## Values of densities of states near the Fermi level in crystals that contain selenium

The table lists the densities of states near the Fermi level of 14 crystals that contain selenium, calculated with r2SCAN in VASP 6.6.1. The geometries used here come from an earlier relaxation with PBEsol. The mean atomic mass is determined by the formula and is independent of the calculations.

<table>
<tr><th>crystal</th><th>structure</th><th>mean atomic mass (u)</th><th>DOS within 0.2 eV of the Fermi level (states/eV per atom)</th></tr>
<tr><td>Na2Mg2SeC</td><td>Pmm2</td><td>31</td><td>0.04</td></tr>
<tr><td>CdSnTeSe</td><td>Pmm2</td><td>109</td><td>0.11</td></tr>
<tr><td>Cu2GeSe3</td><td>Imm2</td><td>73</td><td>0.12</td></tr>
<tr><td>Co3Si2SeS</td><td>R3m</td><td>49</td><td>0.27</td></tr>
<tr><td>HfRuSe4</td><td>P4/mmm</td><td>99</td><td>0.32</td></tr>
<tr><td>WSe3</td><td>Cmcm</td><td>105</td><td>0.41</td></tr>
<tr><td>WSeO6</td><td>P4/mmm</td><td>45</td><td>0.42</td></tr>
<tr><td>K2ZrWSe6</td><td>P4/mmm</td><td>83</td><td>0.42</td></tr>
<tr><td>Ti2SeS</td><td>Pmc2_1</td><td>52</td><td>0.47</td></tr>
<tr><td>SbSe3</td><td>P4/mmm</td><td>90</td><td>0.53</td></tr>
<tr><td>Ni2SeO</td><td>R-3m</td><td>53</td><td>0.67</td></tr>
<tr><td>CoNiSe2</td><td>P-3m1</td><td>69</td><td>0.78</td></tr>
<tr><td>HfNbSe4</td><td>P-4m2</td><td>98</td><td>0.82</td></tr>
<tr><td>CoSe2</td><td>Pnnm</td><td>72</td><td>0.88</td></tr>
</table>

Across the table, the mean atomic mass and the density of states near the Fermi level vary without a recognizable connection. HfRuSe4 and HfNbSe4 have nearly the same mean atomic mass (99 u and 98 u) but clearly different values of the density of states near the Fermi level, at 0.32 states/eV per atom and 0.82 states/eV per atom. Averaged over the 3 crystals that contain cobalt, the density of states near the Fermi level is 0.64 states/eV per atom, compared with 0.39 states/eV per atom for the remaining entries. The density of states near the Fermi level is highest for CoSe2, with 0.88 states/eV per atom, and lowest for Na2Mg2SeC, with 0.04 states/eV per atom.